Calculated mean nearest-neighbour distances of crystals that contain zirconium

For 8 crystals that contain zirconium we calculated the mean nearest-neighbour distances with PBEsol, using Quantum ESPRESSO 7.5, and collected the results in the table below. The column with the mean atomic mass was not calculated. It is simply worked out from the chemical formula.

```
crystal    structure  mean nearest-neighbour distance (Å)  mean atomic mass (u)
Sr2ZrPbO6     P4/mmm                               2.2430                 56.97
ZrHf4C4N        Imm2                               2.2794                 86.72
Zr2Hf3C4N        R3m                               2.2835                 78.00
ZrTaCN          P3m1                               2.2542                 74.55
Zr2SeN2     P6_3/mmc                               2.2856                 57.89
Ba2ZrTiO6       Cmcm                               2.1733                 50.97
ZrPtSi        P4_222                               2.6127                104.80
ZrSiO4        I4_1/a                               1.7385                 30.55
```

The largest mean nearest-neighbour distance here is that of ZrPtSi, 2.6127 Å, and the smallest is that of ZrSiO4, 1.7385 Å. As a rule, the mean atomic mass is higher where the mean nearest-neighbour distance is larger. This is a tendency, not a strict law. Zr2SeN2 and ZrHf4C4N go against this tendency. Zr2SeN2 has the larger mean nearest-neighbour distance of the two (2.2856 Å against 2.2794 Å), yet its mean atomic mass (57.89 u) is lower than that of ZrHf4C4N (86.72 u).